Below are the Young's modulus, Debye temperature, effective electron mass and band gap of 17 crystals that contain antimony, all calculated in VASP at the PBEsol level.

```
crystal      structure  Young's modulus (GPa)  elastic Debye temperature (K)  electron mass (mₑ)  band gap (eV)
K4Mg4Sb3As        I4mm                   39.6                            238               0.151            1.2
Al2GaInSb4       P-42m                   68.3                            247               0.115            0.3
KLi2Sb         Heusler                   40.3                            262               0.473            1.4
LiSbF6           Fm-3m                   42.0                            297               1.021            4.8
Al4Sb3As         I-42m                   78.6                            300               0.180            1.0
K4Mg4SbP3         I4mm                   46.0                            306               0.192            1.5
BSbO4              I-4                   51.7                            313               0.572            2.6
Al2GaSb2P         Imm2                   85.6                            315               0.180            0.4
Al4Sb3P           Pmm2                   81.2                            316               0.207            0.5
Al4GaSb2As3      I-4m2                   88.3                            323               0.122            0.6
Al3SbAs2          Imm2                   89.6                            340               0.323            1.0
Al4Sb2AsP          I-4                   88.4                            343               0.310            1.1
NbIn2SbO8           Cm                   97.2                            348               0.369            1.8
NaSbN2           I-42d                   81.7                            348               0.227            1.2
Ga3SbP2          I-4m2                  106.5                            348               0.074            0.4
Al5SbAs4         I-4m2                   93.0                            354               0.349            1.0
Li2CuSb          F-43m                   95.2                            355               0.472            0.5
```

The Debye temperature mostly rises with the Young's modulus: a higher Young's modulus tends to come with a higher Debye temperature. Compare Al3SbAs2 and NaSbN2: the Young's modulus is 89.6 GPa against 81.7 GPa, so higher for Al3SbAs2, but the Debye temperature of Al3SbAs2, 340 K, is lower than the 348 K of NaSbN2. The Debye temperature ranges from 238 K for K4Mg4Sb3As to 355 K for Li2CuSb. PBEsol usually gives band gaps smaller than those measured. Not all of these crystals need be makeable: such calculations do not show this, and some exist only on paper.